## Values of density of states near the Fermi level and net spin moment per atom obtained for crystals of space group R-3c

The following table contains the density of states near the Fermi level and net spin moment per atom of 6 crystals of space group R-3c. These values were obtained by calculation with r2SCAN, run in VASP. These calculations were based on structures that had earlier been relaxed with PBEsol. Unlike the other columns, the mean atomic mass was taken from the formula rather than calculated.

\begin{tabular}{lrrr}
\hline
crystal & DOS within 0.2 eV of the Fermi level (states/eV per atom) & mean atomic mass (u) & net moment per atom (μB) \\
\hline
Mn2Te3 & 0.576 & 98.5 & 0.0 \\
FeSe3C & 0.283 & 61.0 & 0.4 \\
InFeO3 & 0.331 & 43.7 & 0.9 \\
FeCO3 & 0.812 & 23.2 & 0.8 \\
MnBO3 & 0.224 & 22.7 & 0.8 \\
TiBO3 & 0.587 & 21.3 & 0.2 \\
\hline
\end{tabular}

No crystal in the table exceeded InFeO3 in net spin moment per atom (0.9 μB), and none fell below Mn2Te3 (0.0 μB). No clear relation between the net spin moment per atom and the mean atomic mass was apparent in this table. Averaged over the 3 crystals that contain iron, the net spin moment per atom was 0.7 μB, and over the remaining ones 0.3 μB.